**Density and lattice parameter a in crystals of space group Pm that contain sulfur, computed values**

Below are 12 crystals of space group Pm that contain sulfur. We calculated their density and lattice parameter a with r2SCAN+D3(BJ), using GPAW 26.7.0.

```
crystal        density (g/cm³)  a (Å)
Pt4Se7S                  9.182   5.19
W4TeSe3S4                8.599   5.63
Mo2TeSe2S                6.740   5.74
NbW2MoTe3S5              7.283   5.76
TaWSe3S                  8.484   5.80
TaNbW2Se7S               8.101   5.82
NbW3Se3S5                7.427   5.86
GeSnSe3S                 5.394   6.08
WMo3Te7S                 7.842   6.19
HfTiSn2Se3S5             5.115   6.42
Al7GaTe3Se3S2            3.719   6.62
Zn4TeSe2S                5.290   6.93
```

Zn4TeSe2S has the largest lattice parameter a in the table, with 6.93 Å. Pt4Se7S has the smallest lattice parameter a, with 5.19 Å. Crystals with a higher density tend to have a smaller lattice parameter a. The trend is not strict. For TaNbW2Se7S the density is 8.101 g/cm³, for Mo2TeSe2S it is 6.740 g/cm³. So TaNbW2Se7S has the higher density. But the lattice parameter a of TaNbW2Se7S (5.82 Å) is larger than that of Mo2TeSe2S (5.74 Å).